## Overview of mean nearest-neighbour distance and density in crystals of three elements

The table lists the mean nearest-neighbour distance and density of 20 crystals of three elements, calculated with PBEsol in VASP. The column for mean atomic mass is derived from the formula of each crystal and involves no calculation.

| crystal | mean atomic mass (u) | mean nearest-neighbour distance (Å) | density (g/cm³) |
|---|---|---|---|
| VSn3O8 (Immm) | 44.6 | 1.98 | 6.38 |
| Zr2CuSb3 (P-4m2) | 101.9 | 2.86 | 7.90 |
| CuSnO2 (P2_1/m) | 53.6 | 1.97 | 6.86 |
| Mg2CoAg (P4/mmm) | 53.9 | 2.67 | 5.80 |
| Hf3PbSe8 (Cmmm) | 114.5 | 2.62 | 7.11 |
| Co2PdPt (Pmmm) | 104.8 | 2.62 | 13.60 |
| CuPTe2 (P-4m2) | 87.4 | 2.58 | 5.88 |
| Y3Al2N5 (Immm) | 39.1 | 2.21 | 5.29 |
| Ta2NbGe6 (C222) | 99.0 | 2.65 | 10.38 |
| MgCuO2 (Cmme) | 30.0 | 2.01 | 5.33 |
| Zn2PbO4 (Cmmm) | 57.4 | 1.98 | 7.58 |
| Ta2AlRu (I4/mmm) | 122.5 | 2.73 | 12.90 |
| CsCuBr3 (C222_1) | 87.2 | 2.64 | 4.90 |
| Nd2BiO2 (I4/mmm) | 105.9 | 2.54 | 8.36 |
| SrPbS2 (R-3m) | 89.7 | 2.97 | 5.65 |
| VCrB2 (P-1) | 31.1 | 1.96 | 6.09 |
| TaRuO4 (P2_1/c) | 57.7 | 2.01 | 9.52 |
| Sb3Se2S (P-3m1) | 92.5 | 2.89 | 6.40 |
| Pb2TeSe (P3m1) | 155.2 | 3.01 | 6.67 |
| Co4Si3Ge (Amm2) | 49.1 | 2.33 | 7.23 |

In general, a higher mean atomic mass goes with a larger mean nearest-neighbour distance in this table. Hf3PbSe8 is an exception to this: its mean atomic mass is higher than that of SrPbS2 (114.5 u against 89.7 u), yet its mean nearest-neighbour distance is smaller (2.62 Å against 2.97 Å).